### The outward shift of the neighbours and maximum shift of a host atom of point defects in crystals that contain aluminium

This table gathers the outward shift of the neighbours and maximum shift of a host atom of 8 point defects in crystals that contain aluminium, all computed at the PBE level with VASP.

```
crystal	crystal structure	defect	mean outward shift of neighbours (Å)	max. shift of a host atom (Å)
LiAlAg2	Heusler	Li vacancy, cell of 31 atoms	-0.07	0.07
AlRu	CsCl type	Al vacancy, cell of 31 atoms	-0.07	0.07
Al	hcp	Al vacancy, −2.4% biaxial strain in the (0001) plane, cell of 35 atoms	-0.04	0.05
LaAlSi	I4_1md	Si-on-Al antisite, cell of 30 atoms	-0.03	0.06
TiAl3Ni2	P-3m1	Al-on-Ni antisite, cell of 24 atoms	0.06	0.14
AlGaInAs3	P3m1	As-on-Ga antisite, cell of 24 atoms	0.10	0.12
LuAl8Cu4	I4/mmm	Lu-on-Cu antisite, cell of 26 atoms	0.12	0.17
HgAl2Se4	spinel	Hg-on-Al antisite, cell of 28 atoms	0.19	0.23
```

Broadly speaking, maximum shift of a host atom and outward shift of the neighbours increase together in this table. One departure from the rule concerns the Li vacancy in LiAlAg2 and the Al vacancy in Al. Although the Li vacancy in LiAlAg2 has the larger maximum shift of a host atom (0.07 Å, compared with 0.05 Å), its outward shift of the neighbours of -0.07 Å is smaller than the -0.04 Å of the Al vacancy in Al. The largest maximum shift of a host atom in the table belongs to the Hg-on-Al antisite in HgAl2Se4 (0.23 Å), the smallest to the Al vacancy in Al (0.05 Å).